### Crystals that contain oxygen compared by volume per atom and net spin moment per atom

Below are 11 crystals that contain oxygen with their volume per atom and net spin moment per atom, all computed at the PBE level using the unnamed plane-wave code.

```
crystal	volume per atom (Å³)	net moment per atom (μB)
NbVO4 (Pmma)	17.9	0.27
NbMoO5 (Amm2)	13.8	0.09
Sr2HfRuO6 (P4/mmm)	13.3	0.21
VWO5 (Pmn2_1)	13.2	0.14
Sr2NiTeO6 (I4/m)	12.8	0.20
TaV2MoO8 (Cm)	12.8	0.42
Cu4SiGeO8 (I-4)	12.0	0.28
TiV3O8 (Cm)	11.6	0.25
NaMn2HO5 (Cm)	11.6	0.67
VCr2AlO6 (R3)	9.7	0.80
MnCoO3 (R3c)	9.3	0.80
```

Broadly, a larger net spin moment per atom goes with a smaller volume per atom in this set. Compare NbVO4 and VWO5: NbVO4 has the larger net spin moment per atom, 0.27 μB against 0.14 μB, yet its volume per atom of 17.9 Å³ is larger than the 13.2 Å³ found for VWO5. Compared with measurement, PBE usually gives slightly larger volumes and hence slightly lower densities.